Crystals of space group Imm2: minimum direct gap, effective electron mass and effective hole mass

This table holds calculated minimum direct gap, effective electron mass and effective hole mass for 10 crystals of space group Imm2. The method is LDA, and the program is CP2K. Unlike the other columns, the mean atomic mass is taken from the formula alone.

```
crystal      minimum direct gap (eV)  electron mass (mₑ)  hole mass (mₑ)  mean atomic mass (u)
Mo2Se3S                        1.081                0.54           0.828                    77
AlGa2N3                        2.611                0.23           0.522                    35
Zn3Se2S                        1.415                0.11           0.247                    64
B3Sb2As                        1.325                0.29           0.233                    58
Al2InAs3                       1.120                0.08           0.180                    66
ZnCd2Te3                       0.828                0.06           0.162                   112
Cd5TeSeS3                      0.354                0.06           0.153                    86
Cd5Te2Se2S                     0.349                0.04           0.110                   101
AlGaInAs3                      0.474                0.04           0.088                    73
Ga2In3As2P3                    0.342                0.03           0.075                    73
```

The minimum direct gap ranges from 0.342 eV for Ga2In3As2P3 up to 2.611 eV for AlGa2N3. Crystals with a larger minimum direct gap mostly have a larger effective hole mass too. Zn3Se2S and Mo2Se3S go against this. Zn3Se2S has the larger minimum direct gap, 1.415 eV to 1.081 eV, while its effective hole mass of 0.247 mₑ is smaller than the 0.828 mₑ of Mo2Se3S.